**Calculated lattice parameter c, minimum optical phonon frequency and mean nearest-neighbour distance of crystals of the NiAs type**

The lattice parameter c, minimum optical phonon frequency and mean nearest-neighbour distance of 11 crystals of the NiAs type were computed with MACE-MPA-0. MACE was used for all runs, and the table shows the results.

| crystal | c (Å) | min. optical phonon at Γ (cm⁻¹) | mean nearest-neighbour distance (Å) |
|---|---|---|---|
| KI | 8.70 | 42.28 | 3.6113 |
| ZrTe | 7.67 | 127.81 | 2.9149 |
| ZrSe | 7.33 | 133.79 | 2.7544 |
| NbPt | 5.37 | 52.13 | 2.6949 |
| CuSn | 5.09 | 93.48 | 2.6391 |
| ZrS | 6.98 | 150.35 | 2.6365 |
| CoTe | 5.31 | 68.78 | 2.6248 |
| FeSb | 5.15 | 103.14 | 2.6046 |
| PdS | 5.58 | 60.38 | 2.5596 |
| NiP | 4.84 | 36.88 | 2.3375 |
| CoB | 3.65 | 239.26 | 1.9457 |

Across these crystals, the mean nearest-neighbour distance says little about the minimum optical phonon frequency. The mean nearest-neighbour distance of ZrS is 2.6365 Å, close to the 2.6248 Å of CoTe. The minimum optical phonon frequency, however, is 150.35 cm⁻¹ for ZrS and 68.78 cm⁻¹ for CoTe.

Down the group, the minimum optical phonon frequency falls without a break: ZrS 150.35 cm⁻¹, ZrSe 133.79 cm⁻¹, ZrTe 127.81 cm⁻¹. The highest minimum optical phonon frequency belongs to CoB, at 239.26 cm⁻¹. The lowest belongs to NiP, at 36.88 cm⁻¹.